### Results for crystals of three elements: formation energy, volume per atom and maximum atomic spin moment

Listed below are 7 crystals of three elements with their formation energy, volume per atom and maximum atomic spin moment. All values were calculated with r2SCAN in VASP.

```
crystal            formation energy (eV/atom)  volume per atom (Å³)  max. spin moment of an atom (μB)
BaMo2O6 (P-31m)                        -2.445                  15.3                             0.998
CoPtMo2 (P3m1)                          0.127                  14.6                             1.732
CoAg2Bi (Heusler)                       0.468                  19.6                             1.975
ScFeCo (Imma)                          -0.291                  14.2                             2.591
LiFeSb (P4/nmm)                        -0.267                  17.8                             2.896
CrHO2 (Cmcm)                           -1.896                   8.4                             2.903
Cr2FeTe4 (spinel)                      -0.316                  26.1                             3.292
```

When the crystals are compared by volume per atom and by maximum atomic spin moment, no clear connection between the two is found. The mean maximum atomic spin moment is 2.926 μB among the 3 crystals that contain iron and 1.902 μB among the others. The maximum atomic spin moment ranges from 0.998 μB for BaMo2O6 to 3.292 μB for Cr2FeTe4.